Computed work function and surface energy for films that contain silver

We worked through 9 films that contain silver in Quantum ESPRESSO 7.5, computing the work function and surface energy of each with PBE, and the results went into the table below.

```json
[
  {"crystal": "InAgO2(10-10)", "crystal structure": "R-3m", "film": "3.9 Å", "work function (eV)": 5.67, "surface energy (J/m²)": 1.25},
  {"crystal": "CuAgS2(010)", "crystal structure": "P2_1/c", "film": "9.5 Å", "work function (eV)": 5.52, "surface energy (J/m²)": 0.76},
  {"crystal": "NiAg2Pd(110)", "crystal structure": "Pmmm", "film": "6.9 Å", "work function (eV)": 4.82, "surface energy (J/m²)": 1.01},
  {"crystal": "Ag3Au(0001)", "crystal structure": "P6_3/mmc", "film": "4.8 Å", "work function (eV)": 4.61, "surface energy (J/m²)": 0.72},
  {"crystal": "ScAg2(001)", "crystal structure": "I4/mmm", "film": "17.9 Å", "work function (eV)": 4.41, "surface energy (J/m²)": 1.29},
  {"crystal": "SrAg2Hg(001)", "crystal structure": "Cmcm", "film": "3.8 Å", "work function (eV)": 4.06, "surface energy (J/m²)": 0.64},
  {"crystal": "InAg(100)", "crystal structure": "C2/m", "film": "9.6 Å", "work function (eV)": 4.05, "surface energy (J/m²)": 0.46},
  {"crystal": "In2Ag(101)", "crystal structure": "I4/mcm", "film": "8.9 Å", "work function (eV)": 3.92, "surface energy (J/m²)": 0.43},
  {"crystal": "Ca2AgSi(010)", "crystal structure": "Amm2", "film": "3.9 Å", "work function (eV)": 2.39, "surface energy (J/m²)": 0.65}
]
```

We saw work function follow surface energy in the main, so that a higher surface energy usually went with a larger work function. ScAg2(001) and CuAgS2(010) were among the cases that broke the trend. With 1.29 J/m², ScAg2(001) had a surface energy that was higher than the 0.76 J/m² of CuAgS2(010), and still its work function of 4.41 eV was smaller than the 5.52 eV of CuAgS2(010). The largest work function in the table belonged to InAgO2(10-10) (5.67 eV), and the smallest work function belonged to Ca2AgSi(010) (2.39 eV).